**Poisson's ratio, Young's modulus and minimum optical phonon frequency of crystals of space group Fm-3m**

MACE 0.3.16 was used to calculate the Poisson's ratio, Young's modulus and minimum optical phonon frequency of 10 crystals of space group Fm-3m with MACE-MPA-0, and the results were entered in the table.

| crystal | Poisson's ratio | Young's modulus (GPa) | min. optical phonon at Γ (cm⁻¹) |
|---|---|---|---|
| K2TaSbO6 | 0.21 | 267.5 | 144 |
| K2TaRuO6 | 0.28 | 218.9 | 140 |
| CaLi6Cl8 | 0.25 | 44.5 | 79 |
| Cs2ScInH6 | 0.20 | 46.6 | 61 |
| CuAg7 | 0.35 | 75.5 | 49 |
| Ba2TiSiO6 | 0.24 | 291.0 | -62 |
| HfTaPb2O6 | 0.33 | 161.5 | -91 |
| Ba2YNbO6 | 0.28 | 174.9 | -93 |
| Ca2GaOsO6 | 0.33 | 163.8 | -222 |
| La2ScGaO6 | 0.39 | 120.2 | -245 |

K2TaSbO6 showed the highest minimum optical phonon frequency in the table (144 cm⁻¹), while the lowest minimum optical phonon frequency, -245 cm⁻¹, was found for La2ScGaO6. A higher Poisson's ratio mostly went together with a lower minimum optical phonon frequency. Compared with Ba2YNbO6, CuAg7 had a higher Poisson's ratio, 0.35 against 0.28, but a higher minimum optical phonon frequency, 49 cm⁻¹ against -93 cm⁻¹, contrary to the tendency. Another exception was found for K2TaRuO6 and Ba2TiSiO6. Although K2TaRuO6 had the higher Poisson's ratio, at 0.28 compared with 0.24 for Ba2TiSiO6, its minimum optical phonon frequency (140 cm⁻¹) was higher than that of Ba2TiSiO6 (-62 cm⁻¹). The 3 crystals that contain tantalum had a mean minimum optical phonon frequency of 64 cm⁻¹, the others a mean of -62 cm⁻¹. Negative numbers in the phonon table denoted imaginary frequencies. Their presence meant that the structure was not stable in this form.